Calculations with revPBE in SIESTA 5.4.2 provided the work function and density of states near the Fermi level for the 15 films with (001) faces in the following table. Before these calculations, all structures had been relaxed with PBEsol.

| crystal | crystal structure | film | work function (eV) | DOS within 0.2 eV of the Fermi level (states/eV per atom) |
|---|---|---|---|---|
| TiSiGe(001) | C2/c | 10.8 Å | 3.587 | 0.629 |
| AuPd2(001) | Cmcm | 7.9 Å | 5.025 | 1.247 |
| NbIrSi(001) | Pnma | 14.5 Å | 3.962 | 0.636 |
| TiB(001) | Pnma | 4.5 Å | 3.275 | 0.992 |
| CoWP(001) | Pnma | 13.4 Å | 3.917 | 0.670 |
| Ta2NbV2C5(001) | Immm | 7.7 Å | 3.692 | 0.494 |
| Hf2NbN3(001) | Immm | 9.5 Å | 2.848 | 0.488 |
| Co(001) | fcc | 5.2 Å | 4.312 | 1.428 |
| CoPdSi2(001) | P2_1 | 13.8 Å | 4.615 | 0.445 |
| NiSi(001) | Pnma | 11.0 Å | 4.168 | 0.375 |
| NiRuGe2(001) | P2_1 | 9.5 Å | 4.194 | 0.585 |
| Si(001) | I4_1/amd | 4.6 Å | 3.656 | 0.415 |
| YSb(001) | rock salt | 15.3 Å | 3.758 | 0.139 |
| VO2(001) | P4_2/mnm | 5.6 Å | 4.500 | 0.465 |
| CoNiSi2(001) | P2_1 | 8.8 Å | 4.478 | 0.490 |

For density of states near the Fermi level, the extremes are Co(001) with 1.428 states/eV per atom and YSb(001) with 0.139 states/eV per atom. The work function and the density of states near the Fermi level show no clear relation in this table.